Let's start with the table. It holds the elastic constant C11 and effective electron mass of 12 crystals of space group P-3m1, all computed with rev-vdW-DF2 in VASP.

| crystal | C11 (GPa) | electron mass (mₑ) |
|---|---|---|
| Cd3H4O5 | 110 | 0.246 |
| Mg2Ga2Te2S3 | 87 | 0.286 |
| Mg2In2Te2S3 | 68 | 0.299 |
| SiH | 115 | 0.307 |
| Mg2Al2Te2S3 | 87 | 0.338 |
| MnH2O2 | 131 | 0.401 |
| Sr2MgS3 | 95 | 0.430 |
| Mg3H4O5 | 188 | 0.437 |
| MgH2O2 | 166 | 0.439 |
| CaH2O2 | 106 | 0.486 |
| MgZn3I8 | 50 | 0.503 |
| Mg3ZnI8 | 48 | 0.539 |

The elastic constant C11 spans from 48 GPa for Mg3ZnI8 up to 188 GPa for Mg3H4O5. If you look for a relation between the effective electron mass and the elastic constant C11 here, you won't find a clear one. Take Sr2MgS3 and Mg3H4O5, with effective electron mass values of 0.430 mₑ and 0.437 mₑ. Those are nearly the same, but the elastic constant C11 comes out as 95 GPa for Sr2MgS3 and 188 GPa for Mg3H4O5.